The table below lists the distance to the site's neighbours, gap between filled and empty levels and change in volume per atom of 6 point defects in crystals that contain magnesium, all calculated with r2SCANh in the unnamed plane-wave code.

| crystal | crystal structure | defect | mean distance to neighbours (Å) | gap between filled and empty levels (eV) | change in volume (%) |
|---|---|---|---|---|---|
| BaMgF4 | Cmc2_1 | Zn-doped, cell of 24 atoms | 2.03 | 7.95 | 0.7 |
| Mg2VO3 | Immm | N-doped, cell of 36 atoms | 2.08 | 0.00 | 0.0 |
| MgInAg2F7 | Imma | Tl-doped, cell of 44 atoms | 2.16 | 2.54 | 0.7 |
| MgSiN2 | Pna2_1 | 12.5% Sb | 2.40 | 1.34 | 3.7 |
| Mg3Pb4Se4S3 | R3m | Sb-doped, cell of 42 atoms | 2.98 | 0.00 | 0.8 |
| MgTe | wurtzite | Sn-doped, cell of 48 atoms | 3.07 | 2.48 | 1.2 |

Of the crystals listed, Sn-doped MgTe has the largest distance to the site's neighbours (3.07 Å) and Zn-doped BaMgF4 the smallest (2.03 Å). The distance to the site's neighbours and the change in volume per atom tend to rise together: a larger distance to the site's neighbours mostly goes with a larger change in volume per atom. Compare N-doped Mg2VO3 with Zn-doped BaMgF4. The distance to the site's neighbours is 2.08 Å for N-doped Mg2VO3 and 2.03 Å for Zn-doped BaMgF4, so N-doped Mg2VO3 has the larger distance to the site's neighbours, but its change in volume per atom is smaller: 0.0 % against 0.7 %.